**Computed volume per atom, density and density of states near the Fermi level for crystals that contain mercury**

For 14 crystals that contain mercury I computed the volume per atom, density and density of states near the Fermi level with PBE. The calculations were carried out in VASP, and the table summarizes the results. The mean atomic mass follows from the formula and does not depend on the calculations.

| crystal | structure | volume per atom (Å³) | density (g/cm³) | mean atomic mass (u) | DOS within 0.2 eV of the Fermi level (states/eV per atom) |
|---|---|---|---|---|---|
| HgPb | R-3m | 29.021 | 11.67 | 203.9 | 0.467 |
| CdHgAsF | R3m | 26.835 | 6.30 | 101.7 | 0.259 |
| LaMgHg2 | Heusler | 25.793 | 9.08 | 141.1 | 0.496 |
| AgAuHg6 | R-3m | 25.668 | 12.20 | 188.5 | 0.321 |
| GaHg3 | P6_3/mmc | 25.164 | 11.08 | 167.9 | 0.343 |
| LiHgSn | P6_3/mmc | 23.404 | 7.72 | 108.7 | 0.489 |
| ScHgGe | half-Heusler | 23.323 | 7.55 | 106.1 | 0.724 |
| MgHg2 | I4/mmm | 22.811 | 10.32 | 141.8 | 0.285 |
| Mg6HgSn | P4/mmm | 22.138 | 4.36 | 58.1 | 0.421 |
| CaLi4HgSn2 | R-3m | 21.014 | 5.00 | 63.2 | 0.359 |
| Zr4CoHg | I422 | 20.443 | 8.45 | 104.1 | 1.297 |
| BaCaHg2O4 | P4/mmm | 17.315 | 7.70 | 80.3 | 0.140 |
| Hg2WO4 | I4/mmm | 15.682 | 9.82 | 92.7 | 0.341 |
| Ni3HgC | Pm-3m | 11.717 | 11.02 | 77.7 | 0.812 |

The calculated density of states near the Fermi level is lowest for BaCaHg2O4, with 0.140 states/eV per atom, and highest for Zr4CoHg, with 1.297 states/eV per atom. In this table I find no clear relation between the density of states near the Fermi level and the volume per atom. I find a clear difference in volume per atom between GaHg3 and Hg2WO4, 25.164 Å³ against 15.682 Å³, even though their densities of states near the Fermi level are close at 0.343 states/eV per atom and 0.341 states/eV per atom.